The following table holds results for 10 point defects in crystals that contain rubidium, namely their maximum shift of a host atom, defect formation energy and gap between filled and empty levels. These were computed with r2SCAN in VASP 6.6.1.

| crystal | crystal structure | defect | max. shift of a host atom (Å) | defect formation energy (eV) | gap between filled and empty levels (eV) |
|---|---|---|---|---|---|
| Rb4MoS4 | P-43m | S vacancy, cell of 35 atoms | 0.5 | 3.47 | 0.6 |
| Rb2Li2SeS | P2_1/m | S vacancy, cell of 23 atoms | 0.1 | 5.13 | 1.2 |
| RbZn4As3 | P4/mmm | Zn-on-As antisite (4-fold site), cell of 32 atoms | 0.2 | 2.46 | 0.0 |
| Rb4Ni3Pd3S8 | C2 | Ni-on-Pd antisite (site 3 of 3), cell of 36 atoms | 0.1 | -0.06 | 1.2 |
| RbNiCl3 | P6_3/mmc | Cl vacancy, cell of 29 atoms | 0.2 | 2.59 | 0.5 |
| RbHf2GaO6 | P4/mmm | O vacancy (4-fold site), cell of 29 atoms | 0.9 | 2.28 | 3.1 |
| RbCdF3 | cubic perovskite | Cd vacancy, cell of 39 atoms | 0.3 | 7.82 | 0.0 |
| RbLuS2 | R-3m | S interstitial, cell of 29 atoms | 1.0 | 1.60 | 2.7 |
| Rb2Sn2O3 | R-3m | O vacancy, cell of 27 atoms | 0.2 | 4.29 | 0.7 |
| CsRbTeSe4 | Cm | Te-on-Se antisite (site 1 of 2), cell of 28 atoms | 0.1 | 0.22 | 1.2 |

In this table, the maximum shift of a host atom and the gap between filled and empty levels show no clear relation to each other. Each defect is treated as neutral, and its energy is taken with the pure elements as the source and destination of the exchanged atoms.